This file holds formation energy, density and net spin moment per atom for 14 crystals that contain tellurium. The values come from rVV10 calculations run in the unnamed plane-wave code.

| crystal | formation energy (eV/atom) | density (g/cm³) | net moment per atom (μB) |
|---|---|---|---|
| Cr2Pb2Te5 (P-3m1) | −0.15 | 7.162 | 0.694 |
| V3WTe4S4 (P3m1) | −0.50 | 6.175 | 0.232 |
| ReTeSe (P-3m1) | 0.15 | 8.986 | 0.230 |
| VWTe3S (P3m1) | −0.27 | 7.408 | 0.153 |
| ReTe2 (Pa-3) | 0.31 | 9.993 | 0.265 |
| FeTe (P4/nmm) | 0.01 | 6.820 | 0.984 |
| V2Sn2Te5 (P-3m1) | −0.15 | 6.109 | 0.464 |
| V3WTe4Se4 (P3m1) | −0.37 | 6.763 | 0.228 |
| ZnCoTe2 (P-4m2) | 0.00 | 6.062 | 0.000 |
| Re2TeSeS2 (P3m1) | −0.09 | 8.441 | 0.076 |
| V2Sn2TeSeS6 (P3m1) | −0.57 | 4.482 | 0.182 |
| ReTe2 (CdI2 type) | 0.35 | 9.149 | 0.350 |
| TaVSn2TeSeS6 (P3m1) | −0.61 | 5.189 | 0.095 |
| Re3WTe6Se2 (P3m1) | 0.14 | 9.025 | 0.139 |

Crystals with a higher density mostly have a higher formation energy as well. There are exceptions. VWTe3S is an exception. Its density is higher than that of ZnCoTe2 (7.408 g/cm³ against 6.062 g/cm³). Yet its formation energy is lower: −0.27 eV/atom against 0.00 eV/atom. The highest density belongs to ReTe2 (Pa-3) (9.993 g/cm³). The lowest density belongs to V2Sn2TeSeS6 (4.482 g/cm³).